Films with (110) faces: ionisation energy and minimum direct gap

Here, 9 films with (110) faces are listed with their ionisation energy and minimum direct gap. Each value was computed with PBEsol+D3(BJ) in GPAW. Before these calculations, all structures were relaxed with r2SCAN.

```
crystal       crystal structure    film  ionisation energy (eV)  minimum direct gap (eV)
MgTe(110)             rock salt  12.5 Å                    4.80                     0.65
GaSb(110)           zinc blende  13.0 Å                    4.40                     0.71
SrCaPCl(110)             P4/mmm   9.1 Å                    3.44                     0.83
CdGeAs2(110)              I-42d   4.2 Å                    5.24                     0.95
GaAs(110)           zinc blende  10.1 Å                    4.90                     1.11
HgS(110)            zinc blende   4.2 Å                    5.59                     1.22
CuBr(110)           zinc blende   6.1 Å                    5.21                     1.34
Li2SiO3(110)             Cmc2_1   4.7 Å                    5.57                     3.93
CsKF2(110)               P4/mmm  11.4 Å                    5.27                     4.55
```

Of all crystals in the table, HgS(110) has the highest ionisation energy, at 5.59 eV. SrCaPCl(110) has the lowest ionisation energy, at 3.44 eV. The columns for minimum direct gap and ionisation energy show a trend. The ionisation energy mostly increases as the minimum direct gap increases.

One exception can be seen when SrCaPCl(110) is compared with MgTe(110). SrCaPCl(110) has the larger minimum direct gap, 0.83 eV against 0.65 eV. But its ionisation energy is lower, 3.44 eV against 4.80 eV. The tendency also fails for CsKF2(110) and HgS(110). CsKF2(110) has a minimum direct gap of 4.55 eV, while HgS(110) has 1.22 eV. So CsKF2(110) has the larger minimum direct gap. Its ionisation energy is lower, though, with 5.27 eV against 5.59 eV for HgS(110).